### Crystals that contain tin: elastic constant C44 and elastic constant C11

I calculated the elastic constant C44 and elastic constant C11 of 16 crystals that contain tin with PBEsol, using the unnamed code, and the values are collected in the table below. The column with the mean atomic mass is taken from the formula, not from the calculations.

| crystal | structure | C44 (GPa) | mean atomic mass (u) | C11 (GPa) |
|---|---|---|---|---|
| PdSnBr6 | R-3 | 1 | 88.1 | 22.34 |
| Sn3P4 | P6_3/m | 12 | 68.6 | 55.26 |
| AuSnSb | P2_13 | 16 | 145.8 | 138.03 |
| Sn2SeS | P4/mmm | 18 | 87.1 | 98.24 |
| In2SnTe | I-42d | 21 | 119.0 | 48.45 |
| GaAgSnS4 | I-4 | 26 | 60.6 | 47.10 |
| MgZnSn | half-Heusler | 28 | 69.5 | 83.81 |
| AuSn | NiAs type | 28 | 157.8 | 110.99 |
| AgAuSn | I4/mmm | 28 | 141.2 | 117.84 |
| MgSn2Sb2 | R-3m | 29 | 101.0 | 86.38 |
| Si3Ge3Sn2 | P3m1 | 33 | 67.4 | 115.57 |
| InAu2Sn | P-6m2 | 39 | 156.9 | 106.58 |
| Ge3Sn3N8 | P-6 | 45 | 49.0 | 157.67 |
| Ca6SiSnN2 | Fm-3m | 45 | 41.5 | 103.14 |
| V6SiSn | Pm-3 | 61 | 56.6 | 285.25 |
| Nb2SnC | P6_3/mmc | 111 | 79.1 | 282.47 |

Where the elastic constant C11 is higher, the elastic constant C44 is mostly higher as well. AuSnSb and MgSn2Sb2 don't fit the trend. Although AuSnSb has the higher elastic constant C11 (138.03 GPa versus 86.38 GPa), its elastic constant C44 is lower: 16 GPa against 29 GPa.